### Lattice parameter a and density for a set of crystals of space group P3m1

Calculations with PBE+D3(BJ) in GPAW 26.7.0 have given us the lattice parameter a and density of 13 crystals of space group P3m1, which are set out in the table below. The column for mean atomic mass is derived from the formulas alone and required no calculation.

```
crystal     mean atomic mass (u)  a (Å)  density (g/cm³)
V2W2TeS7                      68   3.19             6.43
Al3B3As2N4                    27   2.95             3.50
ScAuSe2                      100   4.29             6.79
VMoTeSeS2                     70   3.27             6.11
ZrSnSe4                       88   3.78             5.78
Hf2TeSe3                     120   3.74             7.90
AuSbPBr                      107   3.64             7.01
Bi6TeSe5                     148   4.25             8.26
HfV4Se5S5                     62   3.35             5.59
Re2W2SeS7                     87   3.15             8.31
ZrTeSe                        99   3.79             6.28
Ga2Tl2Se3S                   102   3.90             6.35
Mo2TeS3                       69   3.23             6.15
```

Looking across the table, the mean atomic mass and the density mostly move together, so that a higher mean atomic mass usually comes with a higher density. Against this trend, ZrSnSe4 combines a higher mean atomic mass than V2W2TeS7 (88 u versus 68 u) with a density that is lower (5.78 g/cm³ versus 6.43 g/cm³).

Density is the mean atomic mass divided by the volume per atom, so ZrSnSe4 can have heavier atoms than V2W2TeS7 and still be less dense if they occupy enough space. This is the case here, with a volume per atom of 25.2 Å³ for ZrSnSe4 compared with 17.7 Å³ for V2W2TeS7. The density of ZrSnSe4 and of Re2W2SeS7 differs clearly (5.78 g/cm³ and 8.31 g/cm³) even though their mean atomic mass is nearly identical (88 u and 87 u).